## Table of crystals of space group Fm-3m that contain oxygen with density, lattice parameter a and formation energy

I computed density, lattice parameter a and formation energy for 14 crystals of space group Fm-3m that contain oxygen with SevenNet-l3i5, using SevenNet. The results are in the table. The mean atomic mass is not a calculated result. It follows from the formula.

```
crystal    density (g/cm³)   a (Å)  formation energy (eV/atom)  mean atomic mass (u)
Mg2NbAlO6              3.9  7.6495                      −2.333                 26.45
GeAsO3                 5.5  7.7777                      −0.648                 39.11
Ca6SiSnO2              3.2  9.5716                      −1.546                 41.93
NaTi2BiO6              6.0  7.7857                      −2.334                 42.37
SnAsO3                 6.3  7.9867                      −0.883                 48.33
Gd2TiAlO6              7.3  7.6263                      −3.113                 48.53
Ba2TiRuO6              6.5  8.0900                      −2.422                 51.96
Ba2HfTiO6              7.1  8.2337                      −3.229                 59.70
SrHf2CdO6              7.7  8.2436                      −2.828                 65.30
MgPb2TeO6              8.4  8.0750                      −1.446                 66.23
ScPb2BiO6              8.7  8.3612                      −1.558                 76.43
TaPb2AsO6              9.0  8.2614                      −1.589                 76.63
TaPb2SbO6              8.8  8.4865                      −1.623                 81.31
TaPb2BiO6              9.4  8.6021                      −1.635                 90.03
```

The density is highest for TaPb2BiO6, with 9.4 g/cm³, and lowest for Ca6SiSnO2, with 3.2 g/cm³. The mean atomic mass and the density tend to rise together in this table. Compare Ca6SiSnO2 and Mg2NbAlO6. The mean atomic mass of Ca6SiSnO2 is higher (41.93 u against 26.45 u), but its density, 3.2 g/cm³, is lower than that of Mg2NbAlO6, 3.9 g/cm³. Ca6SiSnO2 is less dense than Mg2NbAlO6 even though its atoms are heavier. They take up more room: 21.923 Å³ per atom against 11.191 Å³. Since density is mean atomic mass over volume per atom, that accounts for the difference.